## Crystals of space group I4_1/a compared by effective electron mass and band gap

The table below lists the effective electron mass and band gap of 14 crystals of space group I4_1/a, calculated with r2SCAN in VASP.

```
crystal	electron mass (mₑ)	band gap (eV)
SrWO4	3.01	4.8
CaCu2O4	2.71	0.9
SrAu2O4	2.14	1.9
ScTaO4	1.66	4.3
ZnAu2O4	1.40	1.6
MgMoO4	1.36	2.7
CaSO4	1.23	6.9
VInO4	1.15	2.0
AgTcO4	1.15	1.7
ZnMoO4	1.07	2.1
MoPbO4	1.03	3.0
WPbO4	1.02	3.6
SrMoS4	0.91	1.0
SrMoSe4	0.80	0.5
```

Across these crystals, knowing the band gap says little about the effective electron mass.